Table of transverse speed of sound, minimum optical phonon frequency and elastic constant C13 for 7 crystals of space group P3. The calculations were done in SevenNet with SevenNet-l3i5. Mean atomic mass is worked out from the formula, not computed in the runs.

| crystal | transverse speed of sound (km/s) | min. optical phonon at Γ (cm⁻¹) | mean atomic mass (u) | C13 (GPa) |
|---|---|---|---|---|
| Mg6Te4SeS | 2.031 | 48.7 | 63.9 | 23 |
| Ta3V3C2N | 2.758 | 105.2 | 81.5 | 199 |
| Ta2NbC3 | 2.623 | 94.9 | 81.8 | 214 |
| Zn6Te4SeS | 1.902 | 43.4 | 84.5 | 29 |
| Ta3Mo3C2N | 2.600 | 97.2 | 96.5 | 203 |
| Hf3Ta3C2N | 2.294 | 79.9 | 124.0 | 153 |
| Ta3W3C2N | 2.198 | 84.9 | 125.8 | 208 |

The minimum optical phonon frequency of Ta3V3C2N is highest in the table at 105.2 cm⁻¹, while that of Zn6Te4SeS is lowest at 43.4 cm⁻¹. There is a general tendency for a higher minimum optical phonon frequency to come with a higher transverse speed of sound. Compare Ta3Mo3C2N with Ta2NbC3: minimum optical phonon frequency is 97.2 cm⁻¹ and 94.9 cm⁻¹, transverse speed of sound is 2.600 km/s and 2.623 km/s. So Ta3Mo3C2N has the higher minimum optical phonon frequency but the lower transverse speed of sound. Calculations of this kind don't show whether all of these crystals can be made, and some exist only on paper.